### Calculated effective electron mass and formation energy for crystals that contain aluminium

Each row gives effective electron mass and formation energy for one of 16 crystals that contain aluminium. The numbers were calculated with PBE, using CP2K.

```
crystal	structure	electron mass (mₑ)	formation energy (eV/atom)
LaTa2AlO8	C2	0.90	-2.95
Y2ScAlN4	R-3m	0.26	-1.56
LuYAl2O6	P-3m1	0.39	-3.22
Al3AsP2	P3m1	0.32	-0.60
ScAlInN3	C2/c	0.23	-0.80
ScAl2InN4	P2/m	0.55	-0.90
La2LuAlO6	Cm	0.45	-3.18
AlGaIn4N6	Cm	0.05	-0.22
Al2Ag2TeSe3	C2	0.12	-0.55
LaLuAl2O6	P4/mmm	0.45	-3.15
AlBPN	P3m1	0.28	-0.80
AlGa3InN5	Imm2	0.14	-0.53
Mg2TaAlO6	P4/mmm	0.34	-2.56
ScAl2InO6	P2_1/c	0.36	-2.56
LiAlO2	P4_12_12	0.47	-2.73
Al3GaO6	R3	0.37	-2.69
```

In this table, the formation energy tends to drop as the effective electron mass rises. An example against the trend: ScAl2InN4 has an effective electron mass of 0.55 mₑ, LuYAl2O6 one of 0.39 mₑ. The formation energy of ScAl2InN4 is -0.90 eV/atom, which is higher than -3.22 eV/atom for LuYAl2O6.

The tendency also fails for LaTa2AlO8 and La2LuAlO6. LaTa2AlO8 has a larger effective electron mass than La2LuAlO6 (0.90 mₑ vs. 0.45 mₑ). Its formation energy, however, is higher than that of La2LuAlO6 (-2.95 eV/atom vs. -3.18 eV/atom). The mean formation energy is -2.88 eV/atom for the 8 crystals that contain oxygen. It is -0.74 eV/atom for all other entries. The highest formation energy in the table belongs to AlGaIn4N6, at -0.22 eV/atom. The lowest belongs to LuYAl2O6, at -3.22 eV/atom.